### Substitution energy, change in volume per atom and distance to the site's neighbours across point defects in crystals that contain tungsten

SevenNet-0+D3(BJ) calculations in SevenNet gave the substitution energy, change in volume per atom and distance to the site's neighbours listed here for 11 point defects in crystals that contain tungsten.

<table>
<tr><th>crystal</th><th>crystal structure</th><th>defect</th><th>substitution energy (eV)</th><th>change in volume (%)</th><th>mean distance to neighbours (Å)</th></tr>
<tr><td>WMo3S8</td><td>Imm2</td><td>Fe-doped, cell of 24 atoms</td><td>2.324</td><td>0.53</td><td>2.33</td></tr>
<tr><td>W3MoS8</td><td>Pmm2</td><td>P-doped, cell of 24 atoms</td><td>1.032</td><td>-0.31</td><td>2.44</td></tr>
<tr><td>WMoS4</td><td>P-6m2</td><td>In-doped, cell of 24 atoms</td><td>4.152</td><td>5.70</td><td>2.51</td></tr>
<tr><td>WTeSe</td><td>P6_3mc</td><td>As-doped, cell of 24 atoms</td><td>0.811</td><td>0.02</td><td>2.55</td></tr>
<tr><td>WMoTeS3</td><td>P3m1</td><td>Ga-doped, cell of 36 atoms</td><td>1.505</td><td>1.70</td><td>2.65</td></tr>
<tr><td>WMoTe2SeS</td><td>Cm</td><td>Ta-doped, cell of 24 atoms</td><td>-0.585</td><td>0.30</td><td>2.66</td></tr>
<tr><td>W3MoSe3S5</td><td>P3m1</td><td>Sb-doped, cell of 36 atoms</td><td>1.193</td><td>0.74</td><td>2.69</td></tr>
<tr><td>WSeS</td><td>P3m1</td><td>Sb-doped, cell of 36 atoms</td><td>1.103</td><td>0.93</td><td>2.70</td></tr>
<tr><td>W2Se3S</td><td>P-6m2</td><td>Te-doped, cell of 36 atoms</td><td>0.860</td><td>1.09</td><td>2.72</td></tr>
<tr><td>W4Se5S3</td><td>Cm</td><td>Bi-doped, cell of 24 atoms</td><td>2.032</td><td>3.16</td><td>2.74</td></tr>
<tr><td>WMoTe2S2</td><td>P3m1</td><td>Bi-doped, cell of 36 atoms</td><td>0.756</td><td>0.41</td><td>2.78</td></tr>
</table>

In-doped WMoS4 tops the table in substitution energy with 4.152 eV, while Ta-doped WMoTe2SeS is at the bottom with -0.585 eV. A larger change in volume per atom tends to go with a higher substitution energy.

Te-doped W2Se3S goes against this: its change in volume per atom is larger than that of Fe-doped WMo3S8 (1.09 % against 0.53 %), yet its substitution energy is lower (0.860 eV against 2.324 eV). Crystals that contain tellurium (4 in the table) average 0.622 eV in substitution energy, the rest 1.814 eV.

The energies given are for neutral defects whose atoms are exchanged with the pure elements.